For 12 crystals of space group I4/mmm, the mean nearest-neighbour distance and Fermi velocity come from calculations with HISS in the unnamed code. The table collects them. The mean atomic mass column is not computed. It is fixed by the chemical formula.

| crystal | mean nearest-neighbour distance (Å) | mean Fermi velocity (×10⁵ m/s) | mean atomic mass (u) |
|---|---|---|---|
| Nb2V | 2.70 | 4.67 | 79 |
| PdPt2 | 2.75 | 5.18 | 166 |
| NbGe2 | 2.75 | 9.07 | 79 |
| Ta2V | 2.71 | 4.86 | 138 |
| Zr3In | 3.08 | 4.22 | 97 |
| CuRh2 | 2.61 | 4.74 | 90 |
| MgZr3 | 3.14 | 2.94 | 74 |
| AgAu3 | 2.90 | 15.56 | 175 |
| CuAu2 | 2.71 | 14.77 | 152 |
| VW2 | 2.66 | 7.22 | 140 |
| AgPd3 | 2.75 | 5.07 | 107 |
| Ir | 2.62 | 12.35 | 192 |

The Fermi velocity ranges from 2.94 ×10⁵ m/s for MgZr3 to 15.56 ×10⁵ m/s for AgAu3. As a tendency, the Fermi velocity is higher in crystals whose mean atomic mass is higher. Ta2V and NbGe2 go against this. Ta2V has a higher mean atomic mass (138 u against 79 u), yet its Fermi velocity is lower (4.86 ×10⁵ m/s against 9.07 ×10⁵ m/s).